## Maximum atomic spin moment and density of states near the Fermi level of point defects in crystals that contain nickel

The table lists maximum atomic spin moment and density of states near the Fermi level for 8 point defects in crystals that contain nickel. All values were calculated with WC in GPAW. The crystal structures were relaxed beforehand with PBEsol.

| crystal | crystal structure | defect | max. spin moment of an atom (μB) | DOS within 0.4 eV of the Fermi level (states/eV per atom) |
|---|---|---|---|---|
| Ni7Ag | Fm-3m | 14.3% Co | 1.7 | 1.4 |
| MnNi6Pd | P4/mmm | 16.7% Zn | 3.0 | 1.3 |
| MnCo4Ni3 | P-4m2 | 25% Fe | 2.6 | 1.2 |
| Fe3Co2Ni7 | Pmmm | 14.3% Au | 2.8 | 0.9 |
| Fe2NiPd | P4/mmm | 25% Co | 2.7 | 0.9 |
| FeNiPdPt | Pmmm | 25% Ga | 3.1 | 0.8 |
| Co3NiSi4 | P4/mmm | 16.7% Fe | 1.0 | 0.6 |
| Al3NiPtRh | P4mm | 16.7% Fe | 2.8 | 0.5 |

No clear link between the maximum atomic spin moment and the density of states near the Fermi level is seen here. The highest density of states near the Fermi level is found for Ni7Ag with 14.3% Co, with 1.4 states/eV per atom. The lowest is found for Al3NiPtRh with 16.7% Fe, with 0.5 states/eV per atom.